**Computed change in volume per atom, distance to the site's neighbours and substitution energy for barium-doped crystals that contain oxygen**

This memo covers 9 barium-doped crystals that contain oxygen. Their change in volume per atom, distance to the site's neighbours and substitution energy come from r2SCAN calculations run in VASP and are given in the table that follows.

| crystal | crystal structure | defect | change in volume (%) | mean distance to neighbours (Å) | substitution energy (eV) |
|---|---|---|---|---|---|
| CsRbSb2O6 | Fm-3m | Ba-doped, cell of 40 atoms | 1.3 | 2.840 | -5.1 |
| KNbO3 | Amm2 | Ba-doped, cell of 30 atoms | -0.5 | 2.820 | -2.2 |
| SrTiO3 | cubic perovskite | Ba-doped, cell of 40 atoms | 0.8 | 2.808 | 0.3 |
| SrCaTi2O6 | I-42m | Ba-doped, cell of 40 atoms | 1.0 | 2.795 | 0.5 |
| LaCrO3 | R-3c | Ba-doped, cell of 40 atoms | 0.1 | 2.765 | 3.0 |
| LaNbO4 | C2/c | Ba-doped, cell of 24 atoms | 3.2 | 2.676 | 4.9 |
| CaWO4 | I4_1/a | Ba-doped, cell of 24 atoms | 7.0 | 2.649 | 0.6 |
| YBiO4 | I4_1/amd | Ba-doped, cell of 24 atoms | 6.0 | 2.609 | 5.6 |
| LaYAl2O6 | R32 | Ba-doped, cell of 40 atoms | 1.7 | 2.579 | 4.5 |

The table shows an inverse tendency between substitution energy and distance to the site's neighbours. A higher substitution energy mostly comes with a smaller distance to the site's neighbours. A counterexample: Ba-doped LaCrO3 (substitution energy 3.0 eV, distance to the site's neighbours 2.765 Å) and Ba-doped CaWO4 (substitution energy 0.6 eV, distance to the site's neighbours 2.649 Å). The substitution energy of Ba-doped LaCrO3 is higher, yet its distance to the site's neighbours is larger. The largest distance to the site's neighbours in the table belongs to Ba-doped CsRbSb2O6, and the smallest distance to the site's neighbours belongs to Ba-doped LaYAl2O6. The pure elements serve as the source and sink for exchanged atoms, and all defects are neutral.